This table holds calculated values, not measured ones: the formation energy and lattice parameter a of 6 crystals of space group I422 that contain tin, obtained with PBEsol in SIESTA.

```
crystal     formation energy (eV/atom)   a (Å)
SrCaPd8Sn4                       −0.67  8.0170
SrCaCo8Sn4                       −0.07  7.8538
SrCaNi8Sn4                       −0.32  7.6982
MnRuSn4                          −0.13  6.5584
MnFeSn4                          −0.02  6.5086
MnCoSn4                          −0.03  6.4585
```

Crystals with a larger lattice parameter a mostly have a lower formation energy. SrCaCo8Sn4 and SrCaNi8Sn4 go against this: with 7.8538 Å against 7.6982 Å, SrCaCo8Sn4 has the larger lattice parameter a, while its formation energy (−0.07 eV/atom) is higher than that of SrCaNi8Sn4 (−0.32 eV/atom).

These calculations cannot tell us whether every one of these crystals can actually be made. Some are known only on paper.